This table holds ionisation energy, minimum direct gap and electron affinity for 14 films with (110) faces that contain sulfur, each obtained from HSE06@PBE calculations run in GPAW 26.7.0. The crystal structures had been relaxed with PBE before these calculations.

| crystal | crystal structure | film | ionisation energy (eV) | minimum direct gap (eV) | electron affinity (eV) |
|---|---|---|---|---|---|
| CaSO4(110) | F-43m | 6.0 Å | 8.757 | 6.83 | 1.931 |
| Si5S8O2(110) | – | 10 Å, O at the surface | 8.402 | 4.41 | 3.999 |
| LiGaS2(110) | I-42d | 8.0 Å | 7.122 | 3.85 | 3.276 |
| AgGaS2(110) | I-42d | 4.1 Å | 7.149 | 3.72 | 3.630 |
| ZnS(110) | zinc blende | 7.7 Å | 6.930 | 3.52 | 3.411 |
| Na2S(110) | antifluorite | 13.9 Å | 5.321 | 3.26 | 2.161 |
| NaS2(110) | I-42d | 6.9 Å | 6.032 | 3.12 | 2.938 |
| LaSO(110) | Cmce | 8.2 Å | 4.366 | 3.09 | 1.368 |
| AgPS3(110) | C2/m | 11.3 Å | 6.534 | 2.80 | 3.873 |
| CdS(110) | zinc blende | 6.3 Å | 6.572 | 2.60 | 3.975 |
| Pb3SeS2(110) | I4/mmm | 12.2 Å | 4.810 | 1.62 | 3.191 |
| Pb2SeS(110) | P4mm | 15.3 Å | 4.762 | 1.21 | 3.580 |
| SnPb2S3(110) | I4/mmm | 8.9 Å | 4.527 | 1.16 | 3.372 |
| Ba3ZnP2S(110) | P4/mmm | 16.5 Å | 3.812 | 1.04 | 2.773 |

The minimum direct gap ranges from 1.04 eV for Ba3ZnP2S(110) to 6.83 eV for CaSO4(110). A higher ionisation energy tends to go with a larger minimum direct gap in this set. Counterexample: CdS(110), ionisation energy 6.572 eV, minimum direct gap 2.60 eV, against Na2S(110), ionisation energy 5.321 eV, minimum direct gap 3.26 eV. The ionisation energy is higher for CdS(110), the minimum direct gap smaller. Mean minimum direct gap: 4.78 eV for the 3 entries that contain oxygen, 2.54 eV for the rest.